**A table of outward shift of the neighbours and defect formation energy for point defects in crystals that contain silver**

In this example we consider 11 point defects in crystals that contain silver. For each of them the outward shift of the neighbours and defect formation energy were calculated at the r2SCAN level using VASP, and the results are collected in the following table.

```
crystal    crystal structure                                                       defect  mean outward shift of neighbours (Å)  defect formation energy (eV)
Li2InAg                F-43m                          In-on-Ag antisite, cell of 32 atoms                                  0.07                          −0.2
Na3In2Ag               Fd-3m                          In-on-Na antisite, cell of 24 atoms                                 −0.06                           0.1
Ta2Al5Ag              P4/mmm  Ta-on-Al antisite (next to 8 Al and 4 Ta), cell of 32 atoms                                  0.02                           0.2
AgAuTe4                 P2/c                          Ag-on-Au antisite, cell of 24 atoms                                  0.04                           0.4
Mg2Cd3Ag3              P-6m2                                 Cd vacancy, cell of 23 atoms                                 −0.06                           0.7
InAgAu3                 P3m1   Au vacancy (next to 2 Ag, 6 Au and 3 In), cell of 29 atoms                                 −0.16                           0.7
Ag                       fcc                                 Ag vacancy, cell of 26 atoms                                 −0.03                           0.9
NaAgSe                P4/nmm                          Ag-on-Na antisite, cell of 24 atoms                                 −0.04                           1.7
AgAuF4                I4/mcm                                 Ag vacancy, cell of 23 atoms                                  0.17                           1.9
BaAgAs              P6_3/mmc                                 As vacancy, cell of 23 atoms                                  0.00                           3.5
ScZrAgS4                Imma                                 Zr vacancy, cell of 27 atoms                                  0.06                           9.5
```

The outward shift of the neighbours ranges from −0.16 Å for the Au vacancy in InAgAu3 to 0.17 Å for the Ag vacancy in AgAuF4. For the crystals listed, defect formation energy and outward shift of the neighbours appear to be unrelated. Each defect is neutral, and its energy is taken relative to the pure elements, with which atoms are exchanged.